Table of Young's modulus, elastic constant C44 and formation energy for crystals that contain aluminium

For 15 crystals that contain aluminium, the Young's modulus, elastic constant C44 and formation energy were computed with SevenNet-0 using SevenNet 0.13.0, and the results are collected in the following table.

<table>
<tr><th>crystal</th><th>structure</th><th>Young's modulus (GPa)</th><th>C44 (GPa)</th><th>formation energy (eV/atom)</th></tr>
<tr><td>Ga3AlN4</td><td>Pm-3m</td><td>286</td><td>202.3</td><td>-0.382</td></tr>
<tr><td>MgZnAl4O8</td><td>F-43m</td><td>229</td><td>122.4</td><td>-2.839</td></tr>
<tr><td>Al3BiO6</td><td>R3</td><td>214</td><td>70.9</td><td>-2.472</td></tr>
<tr><td>Ti2NbAlC2</td><td>P3m1</td><td>194</td><td>68.7</td><td>-0.773</td></tr>
<tr><td>AlRu</td><td>CsCl type</td><td>156</td><td>64.8</td><td>-0.691</td></tr>
<tr><td>AlPtMo6</td><td>Pm-3</td><td>231</td><td>55.7</td><td>-0.265</td></tr>
<tr><td>AlCo2Mo</td><td>P4/mmm</td><td>110</td><td>39.4</td><td>-0.220</td></tr>
<tr><td>Al2Co</td><td>P-3m1</td><td>84</td><td>30.4</td><td>-0.280</td></tr>
<tr><td>Mn3Al3Rh2</td><td>P-6m2</td><td>114</td><td>30.1</td><td>-0.410</td></tr>
<tr><td>Zr10Al3P3</td><td>P-62m</td><td>80</td><td>27.9</td><td>-0.745</td></tr>
<tr><td>AlGa2AsP2</td><td>P3m1</td><td>82</td><td>27.7</td><td>-0.476</td></tr>
<tr><td>Al3NiAg</td><td>P3m1</td><td>72</td><td>26.3</td><td>-0.322</td></tr>
<tr><td>Al2Cd3O6</td><td>R3m</td><td>54</td><td>19.1</td><td>-1.742</td></tr>
<tr><td>Al7Pt3</td><td>Im-3m</td><td>57</td><td>13.9</td><td>-0.815</td></tr>
<tr><td>Zn3Al</td><td>P6_3/mmc</td><td>35</td><td>8.0</td><td>0.017</td></tr>
</table>

The elastic constants C44 roughly follow the Young's moduli, with the higher elastic constants C44 found mostly among the crystals of higher Young's modulus. Compare AlPtMo6 and Al3BiO6: the Young's modulus is higher for AlPtMo6 (231 GPa against 214 GPa), whereas the elastic constant C44 of AlPtMo6 is lower (55.7 GPa against 70.9 GPa). This does not follow the tendency.